# Table of elastic constant C11 and band gap for crystals of the CdI2 type

Calculations with PBE+D3(BJ) in GPAW gave elastic constant C11 and band gap for 10 crystals of the CdI2 type, as tabulated below.

```
crystal,C11 (GPa),band gap (eV)
ZrTe2,75.58,0.000
TaSe2,150.80,0.000
PtS2,229.57,0.000
VI2,64.77,1.000
VBr2,71.22,1.099
ZrS2,138.54,0.635
SnSe2,104.06,0.346
TaS2,185.18,0.000
VCl2,83.33,1.216
WS2,204.89,0.000
```

Band gap generally runs against elastic constant C11: crystals whose elastic constant C11 is higher mostly have a smaller band gap. An exception: ZrS2 has an elastic constant C11 of 138.54 GPa against 75.58 GPa for ZrTe2, so the higher value, but a band gap of 0.635 eV against 0.000 eV, which is larger. Down the group, band gap falls at each step: VCl2 1.216 eV, VBr2 1.099 eV, VI2 1.000 eV.

Band gaps calculated with PBE+D3(BJ) are usually smaller than measured ones.